# Crystals of two elements and their net spin moment per atom, degree of spin polarisation near the Fermi level and density of states near the Fermi level

The net spin moment per atom, degree of spin polarisation near the Fermi level and density of states near the Fermi level given below for 8 crystals of two elements were obtained from vdW-DF2 calculations performed with SIESTA. The atomic positions and cell parameters used were those obtained from a previous PBE relaxation. The mean atomic mass is fixed by the chemical formula and is therefore not a result of the calculations.

```
crystal           net moment per atom (μB)  mean atomic mass (u)  degree of spin polarisation (%)  DOS within 0.2 eV of the Fermi level (states/eV per atom)
FeRu (CsCl type)                       1.6                 78.46                                1                                                      1.511
FeRu (R-3m)                            1.1                 78.46                                5                                                      1.161
FeRu (Cmmm)                            1.7                 78.46                                7                                                      1.267
FeMo2 (Fmmm)                           0.7                 82.58                                9                                                      0.709
FePb (P2_13)                           1.2                131.52                               54                                                      1.018
FeGe (P2_13)                           0.6                 64.24                               65                                                      0.908
LaCo5 (P6/mmm)                         1.1                 72.26                               82                                                      1.637
VO2 (P4_2/mnm)                         0.3                 27.65                               99                                                      0.505
```

As a rule, though not in every case, the net spin moment per atom is larger for crystals whose density of states near the Fermi level is higher. LaCo5 and FeRu (Cmmm) provide a counterexample. The density of states near the Fermi level of LaCo5 is higher (1.637 states/eV per atom against 1.267 states/eV per atom), but the net spin moment per atom of LaCo5 is smaller (1.1 μB against 1.7 μB). The values of net spin moment per atom span the interval between 0.3 μB, for VO2, and 1.7 μB, for FeRu (Cmmm). A mean net spin moment per atom of 1.5 μB is found for the 3 crystals that contain ruthenium, and a mean of 0.8 μB for all others.